The table lists the calculated formation energy and volume per atom of 10 crystals of space group I4_1/amd, obtained at the PBEsol level with Quantum ESPRESSO. The column of mean atomic masses derived from the formulas, not from the calculations.

| crystal | formation energy (eV/atom) | mean atomic mass (u) | volume per atom (Å³) |
|---|---|---|---|
| Li3BN2 | -0.895 | 9.9 | 9.15 |
| Li3AlN2 | -0.512 | 12.6 | 10.17 |
| Li3GaN2 | -0.398 | 19.8 | 11.29 |
| Li3InN2 | -0.182 | 27.3 | 11.44 |
| TiB | -0.864 | 29.3 | 10.37 |
| Cu2SiO4 | -1.450 | 31.3 | 10.55 |
| LiInO2 | -1.809 | 38.4 | 10.83 |
| NbO2 | -2.620 | 41.6 | 11.64 |
| HfZnN2 | -1.059 | 68.0 | 11.21 |
| AuO2 | 0.227 | 76.3 | 13.68 |

Crystals with a higher mean atomic mass mostly had a larger volume per atom as well. One exception was Cu2SiO4 compared with Li3GaN2. Its mean atomic mass was higher, at 31.3 u versus 19.8 u, but its volume per atom, at 10.55 Å³, was smaller than the 11.29 Å³ of Li3GaN2. LiInO2 and Li3InN2 likewise went against the trend. With 38.4 u, LiInO2 had a higher mean atomic mass than Li3InN2 with 27.3 u, while the volume per atom of LiInO2, 10.83 Å³, was smaller than that of Li3InN2, 11.44 Å³. At one end of the range was AuO2, with a volume per atom of 13.68 Å³. At the other was Li3BN2, with 9.15 Å³.